**Computed substitution energy and change in volume per atom for a set of point defects in crystals that contain germanium**

Calculations with PET-OMat-S in UPET gave the substitution energy and change in volume per atom of 6 point defects in crystals that contain germanium, which the table reports.

```
crystal	crystal structure	defect	substitution energy (eV)	change in volume (%)
Cd2SiGeO6	R3	Bi-doped, cell of 40 atoms	5.810	5.292
Si6Ge5C	Pmm2	B-doped, cell of 24 atoms	1.483	-1.286
RuGe	P2_13	In-doped, cell of 32 atoms	1.304	2.007
SiGe3O8	C2/m	Al-doped, cell of 48 atoms	0.474	1.074
SiGe	P1	Al-doped, cell of 48 atoms	0.316	0.500
Hf2GeO6	C222	B-doped, cell of 36 atoms	0.105	-5.597
```

Bi-doped Cd2SiGeO6 shows the highest substitution energy in the table, 5.810 eV. The lowest substitution energy, 0.105 eV, belongs to B-doped Hf2GeO6. Across the table, the change in volume per atom mostly increases with the substitution energy. Compared with Al-doped SiGe3O8, B-doped Si6Ge5C has a higher substitution energy (1.483 eV against 0.474 eV) but a change in volume per atom that is smaller (-1.286 % against 1.074 %). This pair runs against the tendency.